### Nickel interstitials: maximum shift of a host atom and defect formation energy

The table below covers 7 nickel interstitials. The maximum shift of a host atom and defect formation energy in it were calculated with MACE-MPA-0, using MACE.

```
crystal,crystal structure,defect,max. shift of a host atom (Å),defect formation energy (eV)
Mg3Ni20B6,Fm-3m,"Ni interstitial, cell of 30 atoms",0.1,2.47
NbNiGe2,P4/nmm,"Ni interstitial, cell of 33 atoms",0.3,0.73
Ni,fcc,"Ni interstitial, cell of 28 atoms",0.3,5.30
Ni2AsP,P-6m2,"Ni interstitial, cell of 37 atoms",0.3,0.37
Ti6Ga16Ni7,Fm-3m,"Ni interstitial, cell of 30 atoms",0.5,-0.51
BaAl9FeNi,P-6m2,"Ni interstitial, cell of 25 atoms",0.6,0.46
Ti2NiRuSi2,R-3m,"Ni interstitial, cell of 25 atoms",2.9,-0.65
```

There's a tendency here in the other direction. Where the defect formation energy is higher, the maximum shift of a host atom is usually smaller. Against the trend, the Ni interstitial in Ni has a higher defect formation energy than the Ni interstitial in Mg3Ni20B6, 5.30 eV against 2.47 eV, and a maximum shift of a host atom that is larger, 0.3 Å against 0.1 Å. Among these crystals, the Ni interstitial in Ni has the highest defect formation energy, 5.30 eV, while the Ni interstitial in Ti2NiRuSi2 has the lowest, -0.65 eV. The energies below are for neutral defects, with atoms exchanged with the pure elements.